Using MACE with MACE-MPA-0+D3(BJ), the volume per atom, lattice parameter c and density were calculated for 8 crystals of space group I-42d that contain sulfur. The table shows the results. The mean atomic mass is not a result of the calculations. It follows directly from the formula.

```
crystal  volume per atom (Å³)  mean atomic mass (u)  c (Å)  density (g/cm³)
Lu2MgS4                  18.7                    72   8.23            6.388
InAgS2                   24.4                    72  11.15            4.889
CuInS2                   21.1                    61  11.12            4.774
AgGaS2                   21.3                    60  10.23            4.713
Ga2GeS                   22.0                    61  11.02            4.605
AlAgS2                   20.9                    50  10.03            3.959
SnS2                     26.2                    61  10.40            3.865
AlCuS2                   18.1                    39  10.43            3.537
```

- The density ranges from 3.537 g/cm³ for AlCuS2 to 6.388 g/cm³ for Lu2MgS4.
- In most cases, a crystal with a higher density also has a higher mean atomic mass.
- Against this tendency, AgGaS2 has a higher density than SnS2 (4.713 g/cm³ against 3.865 g/cm³) and still a lower mean atomic mass (60 u against 61 u).
- Density is mean atomic mass over volume per atom. So even though SnS2 has heavier atoms than AgGaS2, their larger volume, 26.2 Å³ per atom against 21.3 Å³, makes it the less dense of the two.